**Calculated volume per atom and degree of spin polarisation near the Fermi level of crystals that contain antimony**

The table lists the volume per atom and degree of spin polarisation near the Fermi level of 12 crystals that contain antimony, all calculated with PBEsol in VASP 6.6.1.

| crystal | volume per atom (Å³) | degree of spin polarisation (%) |
|---|---|---|
| HoNiSb (half-Heusler) | 20.541 | 90.30 |
| ErNiSb (half-Heusler) | 20.415 | 92.42 |
| MnNiSb (half-Heusler) | 16.425 | 93.46 |
| MnPdSb (half-Heusler) | 19.100 | 62.36 |
| MnPtSb (half-Heusler) | 19.288 | 84.53 |
| MnCrSbP (P3m1) | 15.628 | 1.87 |
| Mn3Cu3Sb2P (P3m1) | 16.646 | 26.80 |
| Cr2BiSb3 (Pm) | 22.030 | 82.79 |
| Ba2PrSbO6 (Fm-3m) | 15.628 | 100.00 |
| CeZnSbO (P4/nmm) | 19.611 | 96.36 |
| NaMnSb (P4/nmm) | 22.988 | 19.49 |
| Co3Ni3Sb2 (P4mm) | 12.261 | 23.67 |

Across the table, the degree of spin polarisation near the Fermi level and the volume per atom appear unrelated. The degree of spin polarisation near the Fermi level shows no steady trend as one element descends its group: MnNiSb 93.46 %, MnPdSb 62.36 %, MnPtSb 84.53 %. A mean degree of spin polarisation near the Fermi level of 48.09 % characterizes the 6 crystals that contain manganese, while the remaining crystals average 80.92 %.